# Data on Young's modulus, volume per atom, formation energy and bulk modulus for crystals of space group Cmcm

The table lists the Young's modulus, volume per atom, formation energy and bulk modulus of 9 crystals of space group Cmcm, calculated with PET-OMAD-S in UPET.

```
crystal,Young's modulus (GPa),volume per atom (Å³),formation energy (eV/atom),bulk modulus (GPa)
Li2RuSb2,33,20.8,-0.17,44.2
Ga2Tl2Te3Se,38,28.5,-0.37,26.6
SiGe2,111,21.7,0.01,72.1
Ta3As2P,261,16.6,-0.62,178.1
Cu2AuSn,67,15.5,-0.05,107.0
NaMg2,27,25.4,0.08,22.4
Ca2AuN,88,19.1,-0.84,62.0
Zn2PdPt,170,13.8,-0.59,168.2
ScZrBC2,222,11.5,-0.69,165.4
```

With 261 GPa, Ta3As2P shows the highest Young's modulus. NaMg2 shows the lowest, with 27 GPa. Crystals with a higher bulk modulus tend to have a higher Young's modulus as well. Li2RuSb2 departs from this trend: its bulk modulus of 44.2 GPa exceeds the 26.6 GPa of Ga2Tl2Te3Se, yet its Young's modulus of 33 GPa is lower than the 38 GPa of Ga2Tl2Te3Se.